Mean nearest-neighbour distance and density for crystals of space group I4/mmm that contain sulfur

Calculated values of mean nearest-neighbour distance and density for 6 crystals of space group I4/mmm that contain sulfur follow. Method: PET-MAD-S 1.6. Program: UPET. The mean atomic mass is not calculated but follows from the formula.

\begin{tabular}{lrrr}
\hline
crystal & mean nearest-neighbour distance (Å) & mean atomic mass (u) & density (g/cm³) \\
\hline
V2S5 & 2.21 & 37.45 & 2.165 \\
BaS2 & 2.49 & 67.15 & 3.928 \\
Ge5Te3S2 & 2.75 & 81.01 & 5.536 \\
Ge5Te4S & 2.87 & 90.56 & 5.911 \\
Sn5Te4S & 3.06 & 113.60 & 6.065 \\
Pb5Te4S & 3.14 & 157.85 & 7.824 \\
\hline
\end{tabular}

The largest mean nearest-neighbour distance belongs to Pb5Te4S (3.14 Å), the smallest mean nearest-neighbour distance to V2S5 (2.21 Å). Without exception, a crystal with a higher place by mean nearest-neighbour distance also has a higher place by density. Series with one element going down a group: Ge5Te4S 2.87 Å, Sn5Te4S 3.06 Å, Pb5Te4S 3.14 Å. The mean nearest-neighbour distance rises throughout.